The following table reports calculated band gap, volume per atom and density for 7 crystals of four elements. The calculations were made with HSE03+SOC, and the unnamed code was used throughout.

```
crystal    structure  band gap (eV)  volume per atom (Å³)  density (g/cm³)
Ta2VCN2           Pm           0.00                10.732             11.7
Ta2RuCN2          Pm           0.00                11.275             12.3
Ta2NbCN2          Pm           0.00                11.540             11.9
Ta2WCN2           Pm           0.00                11.181             14.5
YBi3Se2O4       Amm2           1.30                18.253              8.5
YBiSeO2         Cmcm           1.87                17.886              7.6
Y3BiSe2O4       Amm2           2.23                17.729              6.5
```

At the upper end of the range in volume per atom stands YBi3Se2O4, with 18.253 Å³. At the lower end stands Ta2VCN2, with 10.732 Å³. In general, a larger band gap is accompanied by a larger volume per atom, though the relation is not strict. The tendency does not hold for Y3BiSe2O4 and YBi3Se2O4. With a band gap of 2.23 eV, Y3BiSe2O4 lies above YBi3Se2O4 at 1.30 eV, yet the volume per atom of Y3BiSe2O4 is smaller, with 17.729 Å³ against 18.253 Å³. Averaged over the 3 crystals that contain selenium, the volume per atom amounts to 17.956 Å³. For the others, the average is 11.182 Å³.